This page collects calculated lattice parameter b and density for 7 crystals of space group Pm that contain phosphorus. The calculations were carried out in VASP at the revTPSS level. The mean atomic mass is not a calculated result but follows from the formula.

```
crystal       b (Å)  density (g/cm³)  mean atomic mass (u)
Al4SbAsP2     4.032             3.28                 45.82
SiGe5P8       3.768             3.32                 45.64
Al3InSbAsP2   4.111             3.85                 56.80
Al2In2SbAsP2  4.184             4.37                 67.78
AlIn3SbAsP2   4.234             4.80                 78.76
In4SbAsP2     4.329             5.17                 89.74
Fe3NiP4       3.204             6.52                 43.77
```

- For every crystal, the position in the ranking by mean atomic mass is the same as in the ranking by lattice parameter b.
- Averaged over the 4 crystals that contain indium, the lattice parameter b is 4.215 Å. For the remaining crystals, the average is 3.668 Å.
- The largest lattice parameter b in the table is found for In4SbAsP2 (4.329 Å), the smallest for Fe3NiP4 (3.204 Å).